**Results for tin-doped crystals: change in volume per atom and substitution energy**

We report the change in volume per atom and substitution energy of 12 tin-doped crystals. All values were computed with r2SCAN+rVV10 in the unnamed plane-wave code.

| crystal | crystal structure | defect | change in volume (%) | substitution energy (eV) |
|---|---|---|---|---|
| BaBiO3 | R-3 | Sn-doped, cell of 30 atoms | −2.3 | −2.1 |
| YScPt2Bi2 | P-4m2 | Sn-doped, cell of 24 atoms | −0.6 | −0.4 |
| GeSe | Pnma | Sn-doped, cell of 32 atoms | 0.1 | 2.1 |
| InCuSe2 | I-42d | Sn-doped, cell of 32 atoms | 0.8 | 1.3 |
| Mg2AlIn | P2/m | Sn-doped, cell of 32 atoms | 1.3 | −0.4 |
| SrTiO3 | cubic perovskite | Sn-doped, cell of 40 atoms | 1.5 | 5.1 |
| GaCuHg2Se4 | I-4 | Sn-doped, cell of 40 atoms | 1.9 | 1.4 |
| AlFeCo2 | Heusler | Sn-doped, cell of 32 atoms | 2.1 | 1.3 |
| MnAl12 | Im-3 | Sn-doped, cell of 26 atoms | 2.2 | 0.8 |
| LaAsO4 | I4_1/a | Sn-doped, cell of 24 atoms | 3.2 | 2.3 |
| ZnS | P6_3mc | Sn-doped, cell of 32 atoms | 3.3 | 2.7 |
| WS2 | P6_3/mmc | Sn-doped, cell of 24 atoms | 3.3 | 5.3 |

We observe a positive trend between the substitution energy and the change in volume per atom. Exceptions may occur. An exception appears for Sn-doped GeSe and Sn-doped MnAl12. Their substitution energies are 2.1 eV and 0.8 eV, so the substitution energy of Sn-doped GeSe is higher. Their changes in volume per atom are 0.1 % and 2.2 %, so the change in volume per atom of Sn-doped GeSe is smaller. Sn-doped SrTiO3 and Sn-doped AlFeCo2 form one more exception. The higher substitution energy belongs to Sn-doped SrTiO3 (5.1 eV, compared with 1.3 eV for Sn-doped AlFeCo2). The change in volume per atom of Sn-doped SrTiO3, at 1.5 %, is smaller than the 2.1 % found for Sn-doped AlFeCo2. At 5.3 eV, Sn-doped WS2 shows the highest substitution energy of the set. Sn-doped BaBiO3 shows the lowest, with −2.1 eV. The defects are neutral. Their energies refer to atoms exchanged with the pure elements.